### Selected crystals of two elements: calculated densities of states near the Fermi level

This table contains calculated densities of states near the Fermi level for 15 crystals of two elements. Method: HISS. Code: the unnamed code. The geometries were taken from a prior relaxation with r2SCAN. The mean atomic mass is not a calculated result. It follows from the chemical formula.

\begin{tabular}{lrrr}
\hline
crystal & structure & DOS within 0.2 eV of the Fermi level (states/eV per atom) & mean atomic mass (u) \\
\hline
LaMg3 & Fm-3m & 0.38 & 53 \\
Ti3Sn & Pmmn & 0.72 & 66 \\
V8Au & I4/mmm & 0.66 & 67 \\
Ni2W & Cmcm & 0.25 & 100 \\
Nb4Sn3 & I4/mmm & 0.42 & 104 \\
Nb8Au & I4/mmm & 0.68 & 104 \\
Nb5W2 & I4/mmm & 0.80 & 119 \\
TiAu & P4/nmm & 0.36 & 122 \\
WMo2 & P4/mmm & 0.35 & 125 \\
Nb3W5 & Im-3m & 0.48 & 150 \\
AuSn & Cmcm & 0.39 & 158 \\
AuSn & CsCl type & 0.35 & 158 \\
AuSn & NiAs type & 0.29 & 158 \\
Ta8Co & I4/mmm & 0.72 & 167 \\
Ta8Au & I4/mmm & 0.55 & 183 \\
\hline
\end{tabular}

The mean atomic mass does not follow the density of states near the Fermi level in any consistent way here. Extremes of density of states near the Fermi level: maximum 0.80 states/eV per atom (Nb5W2), minimum 0.25 states/eV per atom (Ni2W). Values of density of states near the Fermi level along a group: V8Au 0.66 states/eV per atom, Nb8Au 0.68 states/eV per atom, Ta8Au 0.55 states/eV per atom. The steps down the group do not all change the density of states near the Fermi level in the same direction.